## Crystals that contain zinc: density, volume per atom and shear modulus

Here we look at 15 crystals that contain zinc. Their density, volume per atom and shear modulus were calculated with Stillinger-Weber in LAMMPS 22 Jul 2025 and are given in the table.

```
crystal             density (g/cm³)  volume per atom (Å³)  shear modulus (GPa)
Zn2CdHg2S5 (Imm2)             5.846                 22.86                27.95
Zn3Cd2Te4Se (Imm2)            5.726                 29.30                21.83
Zn3Cd3Te5S (Cm)               5.667                 29.39                22.45
Zn3Te2Se (C222)               5.547                 26.46                27.76
Zn4CdTeSe4 (Imm2)             5.470                 24.82                28.01
Zn2CdSe3 (P3m1)               5.468                 24.30                29.73
Zn2TeSe (Pmc2_1)              5.466                 25.62                31.76
Zn5Te4S (R3m)                 5.441                 26.53                26.76
Zn4Te2SeS (P3m1)              5.226                 24.93                34.70
Zn2Cd3TeSeS3 (P1)             5.141                 24.90                32.70
Zn4TeSe2S (P1)                5.101                 23.56                33.74
ZnCd3TeS3 (R3m)               5.070                 25.64                34.01
ZnCd3SeS3 (Pmm2)              4.937                 24.29                39.28
Zn6TeSeS4 (P3m1)              4.568                 22.02                35.28
Zn3CdS4 (P-43m)               4.302                 21.08                35.66
```

Zn2CdHg2S5 has the highest density here, 5.846 g/cm³, while Zn3CdS4 has the lowest density, 4.302 g/cm³. Crystals with a higher density mostly have a lower shear modulus. The tendency does not hold everywhere. Compare Zn4CdTeSe4 and Zn5Te4S: the density is 5.470 g/cm³ for Zn4CdTeSe4 and 5.441 g/cm³ for Zn5Te4S, while the shear modulus is 28.01 GPa for Zn4CdTeSe4 and 26.76 GPa for Zn5Te4S, so the shear modulus of Zn4CdTeSe4 is higher. Among the crystals that contain sulfur, 10 in all, the mean density is 5.130 g/cm³, while the remaining crystals average 5.535 g/cm³.